### Computed maximum shift of a host atom, outward shift of the neighbours and defect formation energy for germanium vacancies

For 10 germanium vacancies, we calculated the maximum shift of a host atom, outward shift of the neighbours and defect formation energy with PBEsol in GPAW, and the results are collected in the table below.

\begin{tabular}{lrrrrr}
\hline
crystal & crystal structure & defect & max. shift of a host atom (Å) & mean outward shift of neighbours (Å) & defect formation energy (eV) \\
\hline
Si4Ge3Sn & Pmm2 & Ge vacancy (site 1 of 2), cell of 31 atoms & 2.3 & -0.65 & 1.9 \\
Ge5Sn3 & R3m & Ge vacancy (site 4 of 5), cell of 31 atoms & 1.9 & -0.51 & 1.7 \\
Ge5Sn & P3m1 & Ge vacancy (site 4 of 5), cell of 23 atoms & 1.1 & -0.44 & 2.2 \\
Si7Ge & Pm & Ge vacancy (site 2 of 2), cell of 31 atoms & 0.4 & -0.28 & 3.4 \\
Si2GeC & Pm & Ge vacancy (site 3 of 3), cell of 23 atoms & 0.4 & -0.25 & 1.0 \\
Ru4Si3Ge & R3 & Ge vacancy, cell of 31 atoms & 0.1 & -0.06 & 2.6 \\
Ti4Si3Ge & Fmmm & Ge vacancy, cell of 31 atoms & 0.1 & -0.05 & 2.1 \\
Ta2W2Si5Ge3 & Pm & Ge vacancy (next to 2 Ge, 3 Si, 2 Ta and 3 W), cell of 23 atoms & 0.1 & -0.04 & 2.5 \\
Ge2SiN4 & P2\_1/m & Ge vacancy (site 2 of 2), cell of 27 atoms & 0.2 & 0.02 & 9.6 \\
GeS & R3m & Ge vacancy, cell of 31 atoms & 0.1 & 0.03 & 0.6 \\
\hline
\end{tabular}

For these crystals, knowing the defect formation energy gives little indication of the maximum shift of a host atom. The Ge vacancy in Ge2SiN4 shows the highest defect formation energy in the set, 9.6 eV, and the Ge vacancy in GeS the lowest, 0.6 eV. Only neutral defects are treated, and their energies correspond to atoms exchanged with the pure elements.